# Maximum shift of a host atom and outward shift of the neighbours for a set of point defects in crystals that contain silicon

The table below lists the maximum shift of a host atom and outward shift of the neighbours of 7 point defects in crystals that contain silicon, which we calculate with LDA in GPAW.

```
crystal,crystal structure,defect,max. shift of a host atom (Å),mean outward shift of neighbours (Å)
CrCo2Si,Heusler,"Co vacancy, cell of 31 atoms",0.17,-0.103
SiGeSn2O8,Immm,"O vacancy (next to 1 Ge, 1 Si and 1 Sn), cell of 23 atoms",0.70,-0.179
Si3Ge3N8,Pm,"Si-on-Ge antisite (site 1 of 3), cell of 28 atoms",0.09,-0.079
TiVSi4,P2/c,"Si vacancy (next to 5 Si, 2 Ti and 3 V), cell of 23 atoms",0.24,-0.058
Si5Ge4Sn3,P3m1,"Si-on-Ge antisite (site 2 of 4), cell of 36 atoms",0.04,-0.041
ZnSiP2,I-42d,"P-on-Zn antisite, cell of 32 atoms",0.05,0.038
SiGe,P3m1,"Ge-on-Si antisite (site 1 of 6), cell of 48 atoms",0.04,0.033
```

On the whole, the maximum shift of a host atom falls as the outward shift of the neighbours rises, with some exceptions. An exception is the P-on-Zn antisite in ZnSiP2: its outward shift of the neighbours of 0.038 Å is larger than that of the Si-on-Ge antisite in Si5Ge4Sn3 (-0.041 Å), while its maximum shift of a host atom of 0.05 Å is larger than that of the Si-on-Ge antisite in Si5Ge4Sn3 (0.04 Å).